**Electron affinity, mean nearest-neighbour distance and minimum direct gap for a set of films that contain sulfur**

The following table covers 12 films that contain sulfur. The electron affinity, mean nearest-neighbour distance and minimum direct gap given there were calculated in the unnamed plane-wave code with HSE06.

| crystal | crystal structure | film | electron affinity (eV) | mean nearest-neighbour distance (Å) | minimum direct gap (eV) |
|---|---|---|---|---|---|
| Mg2InCuS4(100) | I-42m | 11.2 Å | 3.39 | 2.3926 | 2.53 |
| ZnCd2Hg2S5(010) | Cm | 8.1 Å | 4.18 | 2.4139 | 2.23 |
| Cu2GeSe2S(100) | Cmc2_1 | 5.8 Å | 3.98 | 2.2976 | 2.08 |
| SrS3(100) | Aea2 | 6.7 Å | 3.06 | 2.2880 | 2.25 |
| AgSbS(100) | Pnma | 12.3 Å | 4.19 | 2.4504 | 1.40 |
| MgHgS2(010) | Cm | 4.1 Å | 3.58 | 2.3946 | 3.14 |
| Ag2SnSeS2(100) | Cmc2_1 | 6.1 Å | 3.77 | 2.4096 | 2.88 |
| Mg2ZnSe2S(100) | Cmc2_1 | 18.5 Å | 3.11 | 2.4346 | 3.58 |
| Cd2SeS(110) | I-42d | 4.2 Å | 3.52 | 2.4929 | 2.91 |
| AlCu2BS4(100) | I-4 | 7.6 Å | 4.08 | 2.0262 | 2.29 |
| CdHgS2(100) | Pna2_1 | 14.3 Å | 4.60 | 2.4994 | 1.67 |
| Bi2SO2(001) | Pnnm | 9.5 Å | 3.86 | 2.2614 | 1.35 |

The electron affinity and the minimum direct gap tend to move in opposite directions: crystals with a larger electron affinity mostly show a smaller minimum direct gap. This does not hold for MgHgS2(010) and SrS3(100). The electron affinity of MgHgS2(010) is larger, at 3.58 eV against 3.06 eV, but its minimum direct gap is larger, at 3.14 eV against 2.25 eV. In the table, CdHgS2(100) has the largest electron affinity and SrS3(100) the smallest electron affinity, with values of 4.60 eV and 3.06 eV respectively.